The following table gives density of states near the Fermi level, change in volume per atom and distance to the site's neighbours for 16 gold-doped crystals. The values were obtained with PBE, as implemented in VASP 6.6.1.

| crystal | crystal structure | defect | DOS within 0.4 eV of the Fermi level (states/eV per atom) | change in volume (%) | mean distance to neighbours (Å) |
|---|---|---|---|---|---|
| MgAg | P4/mmm | Au-doped, +1.5% biaxial strain in the (001) plane, cell of 32 atoms | 0.320 | −0.20 | 3.0844 |
| Mg14ZnGa | Amm2 | Au-doped, cell of 32 atoms | 0.390 | −1.90 | 3.0538 |
| AgPt3 | Cu3Au type | Au-doped, cell of 32 atoms | 0.917 | 0.12 | 2.8316 |
| SrPt2 | cubic Laves | Au-doped, cell of 24 atoms | 0.572 | 0.83 | 2.8242 |
| LiMg2Pt | R-3m | Au-doped, +2% biaxial strain in the (111) plane, cell of 32 atoms | 0.348 | 0.12 | 2.7967 |
| PtIr3 | Cmmm | Au-doped, cell of 32 atoms | 1.237 | 0.41 | 2.7828 |
| LiPd2Sn | Heusler | Au-doped, cell of 32 atoms | 0.398 | 0.93 | 2.7777 |
| Al3Rh | P4/mmm | Au-doped, cell of 32 atoms | 0.406 | 0.72 | 2.7386 |
| TaCo2Ir | P4/mmm | Au-doped, cell of 32 atoms | 0.872 | 0.55 | 2.6840 |
| LaPd2As2 | I4/mmm | Au-doped, cell of 25 atoms | 0.385 | 1.10 | 2.6573 |
| HfZn2 | cubic Laves | Au-doped, cell of 24 atoms | 0.913 | 0.93 | 2.6472 |
| Fe2Co2Ni3Pt | P4mm | Au-doped, cell of 32 atoms | 0.855 | 2.10 | 2.6413 |
| Co | fcc | Au-doped, cell of 27 atoms | 1.109 | 2.50 | 2.5795 |
| Fe7Ni | Im-3m | Au-doped, cell of 32 atoms | 0.922 | 2.38 | 2.5726 |
| HfNi2 | cubic Laves | Au-doped, cell of 24 atoms | 0.788 | 2.40 | 2.5518 |
| CoNi2Si6 | P-3m1 | Au-doped, cell of 36 atoms | 0.272 | 3.61 | 2.5186 |

The distance to the site's neighbours ranges from 2.5186 Å for Au-doped CoNi2Si6 to 3.0844 Å for Au-doped MgAg. As a tendency, the distance to the site's neighbours is smaller for the crystals with a larger change in volume per atom. Au-doped SrPt2 and Au-doped PtIr3 run against this tendency. The change in volume per atom is 0.83 % for Au-doped SrPt2 and 0.41 % for Au-doped PtIr3, but the distance to the site's neighbours of Au-doped SrPt2, 2.8242 Å, is larger than that of Au-doped PtIr3, 2.7828 Å. Another case is Au-doped LiPd2Sn, whose change in volume per atom (0.93 %) is larger than that of Au-doped TaCo2Ir (0.55 %), while its distance to the site's neighbours (2.7777 Å) is larger than that of Au-doped TaCo2Ir (2.6840 Å). The 3 crystals that contain magnesium have a mean distance to the site's neighbours of 2.9783 Å. For the others, the mean is 2.6775 Å.